# Calculated band gap, density and mean nearest-neighbour distance of crystals that contain oxygen

The following values of band gap, density and mean nearest-neighbour distance were calculated for 15 crystals that contain oxygen with PBE+D3, using SIESTA 5.4.2.

| crystal | structure | band gap (eV) | density (g/cm³) | mean nearest-neighbour distance (Å) |
|---|---|---|---|---|
| CaAs2O6 | P-31m | 2.872 | 4.37 | 1.94 |
| SiCO4 | C222_1 | 6.500 | 2.91 | 1.44 |
| Al2O3 | R-3c | 5.913 | 3.90 | 1.87 |
| Mg2SiO4 | Pbam | 4.412 | 3.70 | 1.88 |
| CaCdC2O6 | R-3 | 3.526 | 3.74 | 1.51 |
| SiO2 | P6_222 | 5.597 | 2.40 | 1.63 |
| SnPbO3 | R3c | 1.244 | 8.64 | 2.19 |
| MgZnGe2O6 | R3 | 2.594 | 5.37 | 1.93 |
| MgAl2O4 | spinel | 5.104 | 3.47 | 1.94 |
| CaCu2O2 | I4_1/amd | 1.401 | 5.07 | 1.95 |
| KClO3 | R3m | 4.528 | 2.56 | 1.81 |
| CdPO3 | R3 | 1.281 | 3.99 | 1.72 |
| Cd2SiO4 | Pbam | 0.975 | 6.79 | 1.96 |
| SiGeO4 | Cmmm | 2.341 | 5.11 | 1.83 |
| MgZnSi2O6 | R3 | 4.499 | 4.40 | 1.83 |

The largest mean nearest-neighbour distance in the table belongs to SnPbO3, at 2.19 Å. The smallest mean nearest-neighbour distance belongs to SiCO4, at 1.44 Å. Crystals with a larger mean nearest-neighbour distance tend to have a higher density. MgAl2O4 and SiGeO4 run against this tendency: MgAl2O4 has the larger mean nearest-neighbour distance (1.94 Å against 1.83 Å), yet its density is lower (3.47 g/cm³ against 5.11 g/cm³). The mean nearest-neighbour distance of MgAl2O4 (1.94 Å) is close to that of Cd2SiO4 (1.96 Å), whereas the density differs markedly, at 3.47 g/cm³ and 6.79 g/cm³.